Calculations with PET-MAD-S 1.6 in UPET supplied the lattice parameter a and density shown below for 13 crystals of space group Pc that contain selenium.

| crystal | a (Å) | density (g/cm³) |
|---|---|---|
| Al2CuAgSe4 | 6.894 | 4.87 |
| ZnSe2C2 | 5.358 | 5.22 |
| CdCu2SnSe2S2 | 6.884 | 5.28 |
| Cu3AsSe4 | 6.690 | 5.65 |
| Pd2TeSeS2 | 5.750 | 5.81 |
| ZnCd2HgSe4 | 7.382 | 6.11 |
| ZnCd2HgTe2Se2 | 7.634 | 6.18 |
| HfTiSe4 | 6.366 | 6.93 |
| ZrHfSe4 | 6.406 | 7.02 |
| HfSnSe4 | 6.443 | 7.13 |
| Ru2SnSeS2 | 6.180 | 7.17 |
| ZrWSe4 | 6.386 | 7.35 |
| HfWSe4 | 6.343 | 8.51 |

At one end of the range stands ZnCd2HgTe2Se2, with a lattice parameter a of 7.634 Å. At the other stands ZnSe2C2, with 5.358 Å. Sorting the crystals by lattice parameter a leaves the density without any clear pattern. The 3 crystals that contain cadmium have a mean lattice parameter a of 7.300 Å, against 6.282 Å for the others.